**Calculated density, Young's modulus, elastic constant C13 and bulk modulus of crystals that contain beryllium**

For 16 crystals that contain beryllium, the density, Young's modulus, elastic constant C13 and bulk modulus listed here were obtained from calculations with PET-MAD-S 1.6, carried out in UPET 0.3.1.

| crystal | density (g/cm³) | Young's modulus (GPa) | C13 (GPa) | bulk modulus (GPa) |
|---|---|---|---|---|
| LiBeBi (P6_3/mmc) | 5.952 | 54 | 8 | 37.6 |
| MgBeCd2Te4 (P3m1) | 5.042 | 39 | 25 | 40.1 |
| ZnBe3Hg2Te6 (P3m1) | 6.285 | 60 | 27 | 46.8 |
| Be2Cd2Te3Se (R3m) | 5.408 | 59 | 29 | 47.4 |
| Be2Cd2HgSe5 (P3m1) | 5.767 | 52 | 37 | 52.8 |
| MgBeSe2 (P6_3mc) | 3.676 | 70 | 30 | 54.1 |
| BeTe (wurtzite) | 4.989 | 89 | 21 | 54.2 |
| LiBe2GePb (P4/nmm) | 6.028 | 42 | 32 | 57.1 |
| BeSnAs2 (R3m) | 5.117 | 99 | 29 | 61.8 |
| BeCuSn2As4 (I-4) | 5.495 | 77 | 53 | 64.8 |
| Zn3Be2Se4S (I-4m2) | 4.721 | 100 | 52 | 69.2 |
| MgZn2BeS4 (R3m) | 3.190 | 85 | 41 | 72.4 |
| Zn3BeSeS3 (R3m) | 4.144 | 96 | 41 | 74.8 |
| BeHgS2 (P4/mmm) | 6.482 | 97 | 62 | 86.7 |
| Be2AlCuS4 (I-42m) | 3.002 | 121 | 70 | 88.4 |
| Be2GaCuS4 (I-42m) | 3.527 | 122 | 69 | 88.8 |

Taken as a whole, the table shows a higher bulk modulus for crystals whose elastic constant C13 is higher. Compare Be2Cd2HgSe5 and BeSnAs2: the elastic constant C13 is higher for Be2Cd2HgSe5 (37 GPa against 29 GPa), whereas the bulk modulus of Be2Cd2HgSe5 is lower (52.8 GPa against 61.8 GPa). This does not follow the tendency. Of the crystals in the table, Be2AlCuS4 has the highest elastic constant C13, at 70 GPa, and LiBeBi the lowest, at 8 GPa.